Indium-doped crystals that contain oxygen and their change in volume per atom and distance to the site's neighbours

This table covers 9 indium-doped crystals that contain oxygen. It shows the change in volume per atom and distance to the site's neighbours of each. The values were computed with r2SCAN, using the unnamed code.

```
crystal,crystal structure,defect,change in volume (%),mean distance to neighbours (Å)
SrSiO3,C2/c,"In-doped, cell of 30 atoms",2.98,2.019
CdSiSnO5,C2/c,"In-doped, cell of 32 atoms",3.88,2.019
Ge2N2O,Cmc2_1,"In-doped, cell of 40 atoms",2.42,2.067
SrCuO2,P4/mmm,"In-doped, cell of 32 atoms",2.51,2.071
HgReO3,cubic perovskite,"In-doped, cell of 40 atoms",2.19,2.093
Ti3NbO8,Cmmm,"In-doped, cell of 24 atoms",2.58,2.131
PbO2,Pbcn,"In-doped, cell of 24 atoms",0.38,2.162
CaRuO3,P6_322,"In-doped, cell of 30 atoms",-1.76,2.238
Sr3V2O8,R-3m,"In-doped, cell of 26 atoms",-1.12,2.705
```

- The largest change in volume per atom belongs to In-doped CdSiSnO5, with 3.88 %. The smallest belongs to In-doped CaRuO3, with −1.76 %.
- The distance to the site's neighbours mostly falls as the change in volume per atom grows. A few crystals may break this pattern.
- In-doped Ti3NbO8 and In-doped Ge2N2O go against this tendency. In-doped Ti3NbO8 has the larger change in volume per atom, 2.58 % against 2.42 %. Yet its distance to the site's neighbours is larger, 2.131 Å against 2.067 Å.